The band gap and effective electron mass of 8 crystals of three elements were obtained from optB86b-vdW calculations performed with VASP and are collected in the table. Prior to these calculations, the structures were relaxed with r2SCAN.

| crystal | structure | band gap (eV) | electron mass (mₑ) |
|---|---|---|---|
| Tl2SeS | Ima2 | 0.351 | 0.25 |
| NaLiSe2 | P6_3/mmc | 0.435 | 0.29 |
| LiBiO3 | R-3 | 1.339 | 0.37 |
| In2TeS2 | I4_1md | 1.507 | 0.22 |
| Si7SnC8 | Pm | 1.576 | 0.35 |
| HfSiO4 | R-3m | 1.737 | 0.85 |
| HfSnO4 | I4_1/a | 3.178 | 0.39 |
| MgB2H8 | P4_2nm | 5.391 | 0.62 |

A tendency is observed for the band gap to be larger where the effective electron mass is larger. NaLiSe2 goes against this: its effective electron mass is larger than that of In2TeS2 (0.29 mₑ against 0.22 mₑ), yet its band gap is smaller (0.435 eV against 1.507 eV). The largest band gap in the table is found for MgB2H8 (5.391 eV), and the smallest for Tl2SeS (0.351 eV).